**Computed entropy at 298 K, density, Young's modulus and Debye temperature of crystals of three elements**

This table collects calculated entropy at 298 K, density, Young's modulus and Debye temperature for 9 crystals of three elements. The method throughout is PET-OMAD-S, and the program is UPET.

| crystal | structure | entropy at 298 K (J/(K·mol of atoms)) | density (g/cm³) | Young's modulus (GPa) | elastic Debye temperature (K) |
|---|---|---|---|---|---|
| Ag2BrCl | P4/mmm | 51 | 6.374 | 25.35 | 143.7 |
| K4Br3Cl | Pm-3m | 48 | 2.632 | 21.24 | 181.9 |
| AlIn2Sb3 | I-4m2 | 41 | 5.276 | 59.52 | 217.7 |
| LiGaGe | half-Heusler | 30 | 4.736 | 89.08 | 352.5 |
| GaAl3As4 | Pm | 30 | 4.088 | 90.53 | 343.7 |
| SrCaF4 | P4/mmm | 26 | 3.869 | 99.05 | 428.5 |
| NiIrSi4 | P4/mmm | 23 | 7.135 | 142.49 | 376.1 |
| Ga4AsN3 | P-43m | 22 | 5.937 | 173.09 | 466.0 |
| HfSnO4 | I4_1md | 20 | 8.121 | 197.19 | 436.4 |

Broadly, the Young's modulus moves against the entropy at 298 K: a higher entropy at 298 K mostly goes with a lower Young's modulus. One exception is Ag2BrCl. Its entropy at 298 K is higher than that of K4Br3Cl (51 J/(K·mol of atoms) against 48 J/(K·mol of atoms)), yet its Young's modulus is higher (25.35 GPa against 21.24 GPa). The highest entropy at 298 K in the table belongs to Ag2BrCl (51 J/(K·mol of atoms)). The lowest entropy at 298 K belongs to HfSnO4 (20 J/(K·mol of atoms)).